Table of change in volume per atom and distance to the site's neighbours for point defects in crystals that contain zirconium

The table below lists the change in volume per atom and distance to the site's neighbours of 15 point defects in crystals that contain zirconium. All values were calculated with PBE in Quantum ESPRESSO.

```
crystal    crystal structure                      defect  change in volume (%)  mean distance to neighbours (Å)
ZrN                rock salt                       25% P                14.058                            2.400
Zr2TiGeO8               Pmmm                      25% La                 5.364                            2.331
ZrTiO4                 I-4m2   Y-doped, cell of 30 atoms                 2.076                            2.229
Zr4C3N                  R-3m                     16.7% B                 1.323                            2.413
ZrHfSi2O8              I-4m2  Al-doped, cell of 36 atoms                 1.210                            1.745
Zr3HfO8                P-4m2  In-doped, cell of 48 atoms                 0.952                            2.136
Zr2FeCo3                R-3m                      25% Na                 0.470                            2.920
ZrTaC2                  R-3m  Hf-doped, cell of 28 atoms                −0.243                            2.318
ZrSi5C6                   R3                     4.17% N                −0.333                            2.038
Zr2HfSiO8               Cmmm  Nb-doped, cell of 48 atoms                −0.354                            2.082
ZrTiN2                P4/mmm                      25% Hf                −0.445                            2.202
Zr2Au                 I4/mmm  Pt-doped, cell of 27 atoms                −0.599                            3.087
ZrHfN2                P4/mmm   W-doped, cell of 32 atoms                −0.890                            2.300
Zr2CN                   R-3m                      25% Hf                −0.914                            2.302
ZrTaSi2                 R-3m  Ti-doped, cell of 28 atoms                −1.153                            2.581
```

The two ends of the change in volume per atom column are ZrN with 25% P, whose value of 14.058 % is the largest, and Ti-doped ZrTaSi2, whose value of −1.153 % is the smallest. Knowing the distance to the site's neighbours of a crystal in this set says little about its change in volume per atom. A similar distance to the site's neighbours does not mean a similar change in volume per atom here. The distance to the site's neighbours is 2.331 Å for Zr2TiGeO8 with 25% La and 2.302 Å for Zr2CN with 25% Hf, while the change in volume per atom is 5.364 % and −0.914 %.